This table holds calculated gap between filled and empty levels and defect formation energy for 15 point defects in crystals that contain scandium. The method was PBEsol, and the program was Quantum ESPRESSO.

| crystal | crystal structure | defect | gap between filled and empty levels (eV) | defect formation energy (eV) |
|---|---|---|---|---|
| ScAl2In3N6 | Cm | Al-on-In antisite (site 3 of 3), cell of 36 atoms | 1.292 | −2.4 |
| YSc2AlN4 | C2/m | Y-on-Al antisite, cell of 32 atoms | 0.143 | −1.3 |
| Sc2Te2Se | – | Se-on-Te antisite (6-fold site), sheet, cell of 35 atoms | 0.574 | −0.7 |
| ScN | zinc blende | Li interstitial, cell of 33 atoms | 0.000 | 0.2 |
| YSc2N3 | P2/m | Y-on-Sc antisite (site 1 of 3), cell of 24 atoms | 0.000 | 0.4 |
| Sc2O3 | R-3c | O interstitial, cell of 41 atoms | 3.847 | 1.2 |
| Sc2AlInO6 | R3 | O interstitial, cell of 41 atoms | 3.764 | 1.5 |
| ScGaIn4N6 | C2/m | N vacancy (next to 1 Ga, 3 In and 2 Sc), cell of 23 atoms | 0.000 | 2.1 |
| ScGaIn2N4 | P3m1 | Ga-on-Sc antisite, cell of 32 atoms | 0.530 | 2.6 |
| ScInN2 | P3m1 | In-on-Sc antisite, cell of 36 atoms | 1.366 | 3.6 |
| ScAl2GaN4 | Pm | N vacancy (next to 1 Al, 1 Ga and 2 Sc), cell of 31 atoms | 0.219 | 3.7 |
| YSc2In2N5 | R-3m | N vacancy (next to 6 Sc), cell of 29 atoms | 0.000 | 4.0 |
| YSc2InN4 | I-4m2 | In vacancy, cell of 31 atoms | 0.000 | 4.5 |
| Y2ScAlO6 | P-6m2 | O vacancy (next to 3 Sc), cell of 29 atoms | 0.719 | 6.4 |
| Sc5Al3N8 | C2/m | Sc vacancy (site 2 of 3), cell of 31 atoms | 0.000 | 8.9 |

The defect formation energy and the gap between filled and empty levels show no clear relation in this table. The defect formation energy spans from −2.4 eV for the Al-on-In antisite in ScAl2In3N6 to 8.9 eV for the Sc vacancy in Sc5Al3N8.

The defects are neutral. Their energies are for atoms exchanged with the pure elements.